Calculated work function, surface energy and band gap for films that contain cadmium

For 6 films that contain cadmium, the work function, surface energy and band gap were calculated with LDA, using Quantum ESPRESSO 7.5, and are listed in the table.

| crystal | crystal structure | film | work function (eV) | surface energy (J/m²) | band gap (eV) |
|---|---|---|---|---|---|
| SrMgScCd(110) | P4mm | 10.4 Å | 3.4 | 0.8 | 0.000 |
| Mg2CdO3(10-10) | P-3m1 | 10.6 Å | 4.1 | 2.6 | 0.000 |
| LiCd(110) | Fd-3m | 9.2 Å | 4.2 | 0.9 | 0.000 |
| CdNiO2(11-20) | P3m1 | 8.1 Å | 4.9 | 0.7 | 0.000 |
| MnCdTe2(11-20) | P-3m1 | 6.1 Å | 4.9 | 0.5 | 0.000 |
| CdNiPt2(010) | C2/m | 8.3 Å | 5.0 | 2.2 | 0.000 |

Knowing the work function of a crystal here says little about its surface energy. At 2.6 J/m², the surface energy of Mg2CdO3(10-10) is the highest in the set. At the other end is MnCdTe2(11-20), with 0.5 J/m².